Calculated values of the minimum optical phonon frequency, density, volume per atom and minimum direct gap are reported for 12 crystals that contain oxygen. The unnamed code was used throughout, with PBE+D3(BJ) as the method.

\begin{tabular}{lrrrr}
\hline
crystal & min. optical phonon at Γ (cm⁻¹) & density (g/cm³) & volume per atom (Å³) & minimum direct gap (eV) \\
\hline
MgZnH4O4 (C2/m) & 142 & 3.25 & 8.06 & 3.36 \\
WMoO4 (Cm) & 192 & 8.30 & 11.46 & 1.39 \\
TiBiO3 (R-3) & 83 & 7.48 & 13.54 & 0.84 \\
Al2O3 (R-3) & 272 & 3.75 & 9.02 & 5.90 \\
MgSnO2 (P4mm) & 195 & 4.23 & 17.19 & 1.96 \\
MgGeO3 (P4mm) & -62 & 4.22 & 11.42 & 2.43 \\
SnSb2O6 (R3) & 99 & 5.63 & 15.01 & 2.00 \\
HfSiO4 (F-43m) & 19 & 3.21 & 23.31 & 4.78 \\
NaBiO2 (P4mm) & 164 & 7.21 & 15.20 & 1.28 \\
WO2 (P6\_3/mmc) & 21 & 10.36 & 11.53 & 1.51 \\
MgSn5O6 (Cm) & 41 & 5.71 & 17.29 & 1.30 \\
WMoO4 (P-3m1) & 16 & 8.29 & 11.48 & 1.23 \\
\hline
\end{tabular}

- Of all entries, Al2O3 shows the largest minimum direct gap (5.90 eV) and TiBiO3 the smallest (0.84 eV).
- In most cases, the minimum direct gap is smaller where the density is higher.
- This tendency does not hold for WO2 and TiBiO3. Although WO2 has the higher density of the two (10.36 g/cm³ against 7.48 g/cm³), its minimum direct gap, 1.51 eV, is larger than that of TiBiO3, 0.84 eV.

The phonon frequencies are given in the table, with imaginary frequencies shown as negative values. The appearance of an imaginary frequency indicates that the structure is not stable in this form.